Values of lattice parameter c, mean nearest-neighbour distance and band gap across crystals of space group Cc

The table lists the lattice parameter c, mean nearest-neighbour distance and band gap of 10 crystals of space group Cc, calculated with PBE+D3(BJ) in CP2K.

| crystal | c (Å) | mean nearest-neighbour distance (Å) | band gap (eV) |
|---|---|---|---|
| Cd3Se2S | 7.3975 | 2.581 | 0.7 |
| SrSeS | 8.5811 | 2.559 | 0.8 |
| Al2S3 | 6.9547 | 2.222 | 2.8 |
| Cd2SeS | 8.1497 | 2.582 | 0.8 |
| Cu2GeSe3 | 6.8592 | 2.391 | 0.0 |
| In2S3 | 7.3878 | 2.477 | 1.4 |
| Ga2Se3 | 6.6781 | 2.409 | 1.0 |
| In5AsP3N | 7.0286 | 2.423 | 0.0 |
| AlAgSeS | 6.6543 | 2.353 | 1.6 |
| Ga2S3 | 7.0309 | 2.262 | 1.7 |

A larger lattice parameter c mostly goes with a larger mean nearest-neighbour distance. The trend does not hold for Ga2S3 and Ga2Se3. Although the lattice parameter c of Ga2S3 is larger (7.0309 Å versus 6.6781 Å), its mean nearest-neighbour distance, 2.262 Å, is smaller than that of Ga2Se3, 2.409 Å. The lattice parameter c spans from 6.6543 Å for AlAgSeS to 8.5811 Å for SrSeS.

Band gaps calculated with PBE+D3(BJ) are usually smaller than measured values.